## Crystals of space group I4/mmm: formation energy and density of states near the Fermi level

For 9 crystals of space group I4/mmm, formation energy and density of states near the Fermi level were calculated with r2SCAN using VASP. The results are given below.

| crystal | formation energy (eV/atom) | DOS within 0.2 eV of the Fermi level (states/eV per atom) |
|---|---|---|
| TaPd8 | −0.3306 | 0.72 |
| Ti4CN2 | −1.4945 | 0.59 |
| CaNi2As2 | −0.7427 | 0.49 |
| Ba2Bi | −0.9956 | 0.45 |
| Hf2Ru3N5 | −0.5169 | 0.41 |
| Li3In | −0.2787 | 0.36 |
| NbSi2 | −0.4157 | 0.29 |
| ZnCu2 | −0.0636 | 0.28 |
| Zn2Ge2Pb | 0.1467 | 0.26 |

Formation energy and density of states near the Fermi level tend to move in opposite directions here. Crystals with a higher formation energy mostly show a lower density of states near the Fermi level. The tendency does not hold for TaPd8 compared with Ba2Bi. With formation energy values of −0.3306 eV/atom and −0.9956 eV/atom, their densities of states near the Fermi level are 0.72 states/eV per atom and 0.45 states/eV per atom, so the density of states near the Fermi level of TaPd8 is higher. The highest formation energy in the table belongs to Zn2Ge2Pb (0.1467 eV/atom), the lowest to Ti4CN2 (−1.4945 eV/atom).